## Poisson's ratio and density for a set of crystals with the zinc-blende structure

What follows is a table of 12 crystals with the zinc-blende structure with their Poisson's ratio and density, each value calculated with MACE-MPA-0+D3(BJ) in MACE 0.3.16.

<table>
<tr><th>crystal</th><th>Poisson's ratio</th><th>density (g/cm³)</th></tr>
<tr><td>SiC</td><td>0.209</td><td>3.222</td></tr>
<tr><td>MgSe</td><td>0.349</td><td>3.286</td></tr>
<tr><td>GaP</td><td>0.295</td><td>4.136</td></tr>
<tr><td>AlSb</td><td>0.319</td><td>4.269</td></tr>
<tr><td>CdS</td><td>0.400</td><td>4.738</td></tr>
<tr><td>CdSe</td><td>0.385</td><td>5.491</td></tr>
<tr><td>GaSb</td><td>0.297</td><td>5.535</td></tr>
<tr><td>ZnO</td><td>0.369</td><td>5.556</td></tr>
<tr><td>InSb</td><td>0.333</td><td>5.652</td></tr>
<tr><td>GeC</td><td>0.242</td><td>5.798</td></tr>
<tr><td>BSb</td><td>0.322</td><td>6.028</td></tr>
<tr><td>SnC</td><td>0.360</td><td>6.892</td></tr>
</table>

Of all the crystals in the table, SnC has the highest density, at 6.892 g/cm³, while SiC has the lowest, at 3.222 g/cm³. In this set of crystals, knowing the Poisson's ratio tells you little about the density. AlSb and BSb have nearly the same Poisson's ratio, 0.319 and 0.322, yet their densities differ clearly, at 4.269 g/cm³ and 6.028 g/cm³. With each step down the group for the one element that changes, the density increases, as the series SiC 3.222 g/cm³, GeC 5.798 g/cm³, SnC 6.892 g/cm³ shows.